**Computed band gap, density and volume per atom for crystals that contain oxygen**

The table lists the band gap, density and volume per atom of 15 crystals that contain oxygen, as calculated with PBE in VASP. No calculation is involved in the mean atomic mass, which is fixed by the formula.

```
crystal,structure,band gap (eV),density (g/cm³),volume per atom (Å³),mean atomic mass (u)
SrNbO3,Pnma,0.0,5.692,13.332,46
Zn2CuO3,Imm2,0.0,5.480,12.238,40
ZnBi2O6,P4_2/mnm,0.0,7.940,13.462,64
TiTaPb2O6,Pmm2,0.0,9.335,13.149,74
InAuH2O4,Pm,0.0,7.474,10.492,47
Al4CdCuO8,F-43m,0.0,4.722,10.346,29
ZrRuSn2O6,R3m,0.0,6.310,13.835,53
ZnAg2SnO4,C2/m,0.2,6.836,14.083,58
TaPb2AsO6,Fm-3m,0.9,9.035,14.083,77
TiGe3O8,Pmmm,1.2,5.438,10.019,33
SnSiO4,I4_1/a,1.7,5.755,10.137,35
SiBi12O20,I23,2.4,8.754,16.415,87
Pb2ClOF,Cmme,2.6,7.298,22.065,97
Sr2ZrSnO6,P4/mcc,3.2,5.713,13.986,48
AlPO4,P6_3mc,5.3,1.887,17.889,20
```

- Crystals with a higher mean atomic mass mostly have a higher density as well.
- An exception is seen for Pb2ClOF and TiTaPb2O6: Pb2ClOF has the higher mean atomic mass of the two (97 u against 74 u), yet its density is lower (7.298 g/cm³ against 9.335 g/cm³).
- Although its atoms are heavier on average than those of TiTaPb2O6, Pb2ClOF is the less dense crystal. Each atom takes up more room (22.065 Å³ against 13.149 Å³), and density is the mean atomic mass divided by the volume per atom.
- A further exception is given by SrNbO3 and SnSiO4: the mean atomic mass of SrNbO3 is higher (46 u against 35 u), yet its density is lower (5.692 g/cm³ against 5.755 g/cm³).
- A mean density of 8.556 g/cm³ is found for the 3 crystals that contain lead. For the others, the mean is 6.000 g/cm³.

Measured volumes are usually slightly smaller than those from PBE, which leaves the densities slightly too low. Calculations of this kind do not establish that every one of these crystals can be made. Some of them exist only on paper.